# Crystals of space group P4/nmm that contain fluorine and their calculated lattice parameter c and minimum direct gap

Listed in this table are 7 crystals of space group P4/nmm that contain fluorine, together with their lattice parameter c and minimum direct gap. All values were calculated with PBEsol using SIESTA.

\begin{tabular}{lrr}
\hline
crystal & c (Å) & minimum direct gap (eV) \\
\hline
BaAgSeF & 9.2803 & 1.39 \\
PbIF & 8.6767 & 1.61 \\
BaIF & 7.8937 & 4.10 \\
BaBrF & 7.3907 & 5.10 \\
PbBrF & 7.4428 & 2.48 \\
BaCdPF & 9.3682 & 1.11 \\
SrClF & 6.9024 & 6.15 \\
\hline
\end{tabular}

- As a rule, the minimum direct gap and the lattice parameter c move in opposite directions in this table, although individual crystals may depart from this.
- The tendency does not hold for BaIF and PbBrF. With a minimum direct gap of 4.10 eV, BaIF lies above PbBrF at 2.48 eV, yet the lattice parameter c of BaIF is larger, with 7.8937 Å against 7.4428 Å.
- The lattice parameter c ranges from 6.9024 Å for SrClF to 9.3682 Å for BaCdPF.